What follows is a table of maximum zone-centre phonon frequency without LO shift and density for 10 crystals that contain ruthenium, computed with UPET at the PET-OMAD-S level. The column with the mean atomic mass is taken from the formula of each crystal rather than from the calculations.

```
crystal	structure	max. phonon at Γ, no LO shift (cm⁻¹)	density (g/cm³)	mean atomic mass (u)
TaNbRuN3	Amm2	580.4	11.0	69.5
RuS2	Pa-3	420.9	6.3	55.1
NbAl2Ru	I-4m2	369.5	6.9	62.0
ZrAl2Ru	F-43m	319.9	6.5	61.6
NbAl2Ru3	P-3m1	319.8	8.9	75.0
TiTaNbRu3	Amm2	253.4	11.5	104.2
TiTaRu2	P-6m2	247.8	11.9	107.7
Ga2CoRu	P4/mmm	236.6	10.0	74.9
ZrRu	CsCl type	180.7	9.5	96.1
ZrRuSb	half-Heusler	172.2	8.5	104.7
```

The maximum zone-centre phonon frequency without LO shift is highest for TaNbRuN3, with 580.4 cm⁻¹, and lowest for ZrRuSb, with 172.2 cm⁻¹. In general, the mean atomic mass runs against the maximum zone-centre phonon frequency without LO shift: where the maximum zone-centre phonon frequency without LO shift is higher, the mean atomic mass is usually lower.

Set against ZrAl2Ru, TaNbRuN3 breaks the pattern: with 580.4 cm⁻¹ its maximum zone-centre phonon frequency without LO shift is higher than the 319.9 cm⁻¹ of ZrAl2Ru, but with 69.5 u its mean atomic mass is higher than the 61.6 u of ZrAl2Ru. The mean maximum zone-centre phonon frequency without LO shift is 224.3 cm⁻¹ among the 3 crystals that contain zirconium and 346.9 cm⁻¹ among the rest.